The following table contains calculated values of the band gaps for 7 crystals that contain thallium. The calculations were carried out in GPAW 26.7.0 with LDA. All calculations were performed on structures previously relaxed with PBEsol. The values of the mean atomic mass follow directly from the chemical formula and are not calculated results.

| crystal | structure | mean atomic mass (u) | band gap (eV) |
|---|---|---|---|
| RbMg2TlF6 | P4/mmm | 45.2 | 4.6 |
| Tl2SnF6 | P-3m1 | 71.3 | 3.9 |
| RbTlO2 | R-3m | 80.5 | 0.9 |
| NbTl3Se2S2 | Fmm2 | 116.0 | 1.5 |
| InTlSe2 | I4/mcm | 119.3 | 0.3 |
| TlCl | rock salt | 119.9 | 2.0 |
| GaTlBi2 | P-4m2 | 173.0 | 0.0 |

Of the crystals listed, RbMg2TlF6 has the largest band gap, at 4.6 eV, and GaTlBi2 the smallest, at 0.0 eV. A higher mean atomic mass tends to go with a smaller band gap in this table. An exception is found in TlCl and RbTlO2: TlCl has the higher mean atomic mass of the two (119.9 u against 80.5 u), yet its band gap is larger than that of RbTlO2 (2.0 eV against 0.9 eV). The band gaps given here were calculated with LDA and are therefore usually smaller than measured ones.